For 10 crystals of space group Pm I computed effective electron mass and band gap at the r2SCAN level in the unnamed code. The table gives the values. For the structures, I used those obtained earlier by relaxation with PBEsol.

| crystal | electron mass (mₑ) | band gap (eV) |
|---|---|---|
| Zn2CdHgTe2Se2 | 0.067 | 0.607 |
| Li4Mg2SiGeO8 | 0.482 | 4.987 |
| Li4Zn2SiGeO8 | 0.429 | 4.165 |
| La2LuScO6 | 0.700 | 3.843 |
| YAl4Ga4InN10 | 0.340 | 1.705 |
| Sn2CN4 | 0.180 | 0.336 |
| Li4Hg2SiGeO8 | 0.362 | 1.845 |
| Hf2GeN4 | 0.415 | 1.728 |
| Lu4AlGaIn4N10 | 0.186 | 1.854 |
| WSiO5 | 2.415 | 2.955 |

Of all the crystals, Li4Mg2SiGeO8 has the largest band gap, at 4.987 eV, and Sn2CN4 has the smallest, at 0.336 eV. As a rule, the effective electron mass is larger where the band gap is larger, though not in every case. Li4Mg2SiGeO8 and WSiO5 are an exception. Li4Mg2SiGeO8 has the larger band gap (4.987 eV against 2.955 eV). Yet its effective electron mass is smaller, at 0.482 mₑ against 2.415 mₑ. I also find the tendency broken by Lu4AlGaIn4N10 and Hf2GeN4. The band gap of Lu4AlGaIn4N10 is larger, 1.854 eV compared with 1.728 eV, but its effective electron mass of 0.186 mₑ is smaller than the 0.415 mₑ of Hf2GeN4. Averaged over the 5 crystals that contain oxygen, the band gap is 3.559 eV, against 1.246 eV for the remaining ones.